Mean nearest-neighbour distance, elastic constant C13, formation energy and bulk modulus across crystals of four elements

For 18 crystals of four elements, we calculated the mean nearest-neighbour distance, elastic constant C13, formation energy and bulk modulus with PBE+D3(BJ) in the unnamed code, and the results are gathered in the table below.

```
crystal	structure	mean nearest-neighbour distance (Å)	C13 (GPa)	formation energy (eV/atom)	bulk modulus (GPa)
Ga3InSeS3	P3m1	2.426	10	-0.64	31.96
LuBiS2O	P4/nmm	2.450	38	-1.78	72.99
YBiS2O	P4/nmm	2.463	36	-1.85	71.52
Re2TeSe2S	P3m1	2.509	40	-0.10	50.51
ZrNb2SnS8	P3m1	2.517	11	-1.08	43.19
NbWTe2S2	P3m1	2.548	15	-0.62	50.85
Ga2Tl2Se3S	P3m1	2.573	12	-0.32	27.77
Nb2Mo2TeSe7	P3m1	2.577	14	-0.70	52.67
Ta2Mo2TeSe7	P3m1	2.577	12	-0.68	52.40
GaIn3Se3S	P3m1	2.585	13	-0.51	28.27
NbWTe2S2	P-6m2	2.601	22	-0.62	53.32
ZrSnSe2S2	P3m1	2.618	11	-0.97	35.48
ZnCd3Br2Cl6	P3m1	2.638	9	-1.15	20.49
ZrHf3P4I4	P3m1	2.679	8	-0.92	32.88
LaBiI2O2	P4mm	2.720	17	-2.06	33.00
LaBiTe2O	P4/nmm	2.731	33	-1.56	55.01
BiSbSeS2	R3m	2.790	23	-0.40	39.16
ScSbTe2S	R3m	2.793	18	-0.71	36.04
```

Crystals with a higher elastic constant C13 mostly have a higher bulk modulus as well, although this is a tendency rather than a strict rule. An exception appears with BiSbSeS2 and Nb2Mo2TeSe7. The bulk modulus of BiSbSeS2 is lower (39.16 GPa, against 52.67 GPa for Nb2Mo2TeSe7), even though BiSbSeS2 has the higher elastic constant C13 (23 GPa, against 14 GPa). Re2TeSe2S has the highest elastic constant C13 of the table, 40 GPa. At the other end is ZrHf3P4I4, with 8 GPa. Averaged over the 4 crystals that contain oxygen, the elastic constant C13 is 31 GPa, compared with 16 GPa for the remaining crystals. It is worth remembering that not all crystals considered here are known to be makeable. Calculations of this kind cannot settle that, and some exist only on paper.